## Calculated transverse speed of sound, elastic constant C33 and elastic constant C12 for crystals that contain phosphorus

I used UPET 0.3.1 with PET-OMAD-S to calculate the transverse speed of sound, elastic constant C33 and elastic constant C12 of the 16 crystals that contain phosphorus in this table. These are calculated results only. They do not show whether all the crystals can be made, and some have never existed except on paper.

```
crystal            transverse speed of sound (km/s)  C33 (GPa)  C12 (GPa)
AlB2PN2 (P3m1)                                  6.2        513      159.2
NbP (I4_1md)                                    3.8        237      153.2
V2WP3 (P-62c)                                   4.1        441      106.0
Al4AsPN2 (P-42m)                                4.5        173       84.6
Cu3PS4 (I-42m)                                  2.8        120       78.1
Ga5AsP2N2 (R3m)                                 3.1        215       63.4
Ga3P2N (P3m1)                                   3.2        204       61.4
Al4SbAsP2 (P-42m)                               3.3        100       54.2
Ga3AsP2 (P3m1)                                  3.0        148       46.0
In5As2P3 (R3m)                                  2.3        111       41.9
Ga6As5P (P3m1)                                  2.7        134       40.3
Sn3P4 (P6_3/m)                                  1.9         65       35.2
In6Sb5P (P-3m1)                                 1.6         70       34.4
AlIn2P3 (I-4m2)                                 2.9        100       33.4
CsSnP (P6_3mc)                                  1.9         56       22.6
LiPF6 (R-3)                                     2.5         54       -1.0
```

The transverse speed of sound ranges from 1.6 km/s for In6Sb5P to 6.2 km/s for AlB2PN2. As a rule in this table, a higher elastic constant C12 goes together with a higher transverse speed of sound. In5As2P3 and AlIn2P3 go against this. In5As2P3 has the higher elastic constant C12 of the two, 41.9 GPa compared with 33.4 GPa, but its transverse speed of sound, 2.3 km/s, is lower than the 2.9 km/s of AlIn2P3.